Calculated values for crystals that contain mercury: volume per atom and effective hole mass

Here we turn to 9 crystals that contain mercury. Their volume per atom and effective hole mass, as listed in the table, come from calculations with LDA performed in GPAW.

<table>
<tr><th>crystal</th><th>volume per atom (Å³)</th><th>hole mass (mₑ)</th></tr>
<tr><td>Ga2HgTe4 (I-4)</td><td>30.121</td><td>0.14</td></tr>
<tr><td>Mg3HgSe4 (P-43m)</td><td>25.889</td><td>0.35</td></tr>
<tr><td>Ga2HgSe4 (I-4)</td><td>24.461</td><td>0.19</td></tr>
<tr><td>MgHgS2 (P-4m2)</td><td>23.161</td><td>0.34</td></tr>
<tr><td>ZnCdHgS3 (Imm2)</td><td>22.147</td><td>0.19</td></tr>
<tr><td>Ga2HgS4 (I-4)</td><td>21.590</td><td>0.35</td></tr>
<tr><td>MgBeHgS3 (P3m1)</td><td>19.964</td><td>0.55</td></tr>
<tr><td>V2CdHgO7 (C2)</td><td>13.577</td><td>1.70</td></tr>
<tr><td>Mg4ZnHgO6 (P-3m1)</td><td>9.831</td><td>1.24</td></tr>
</table>

- Within this set, Ga2HgTe4 shows the largest volume per atom and Mg4ZnHgO6 the smallest.
- A larger volume per atom generally goes along with a smaller effective hole mass in this table.
- Counter to this trend, the volume per atom of Mg3HgSe4 (25.889 Å³) is larger than that of ZnCdHgS3 (22.147 Å³), and yet the effective hole mass of Mg3HgSe4 (0.35 mₑ) is larger than that of ZnCdHgS3 (0.19 mₑ).
- Averaged over the 3 crystals that contain gallium, the volume per atom is 25.391 Å³, whereas the others average 19.095 Å³.

With LDA, volumes usually come out a little too small, and densities a little too high as a result.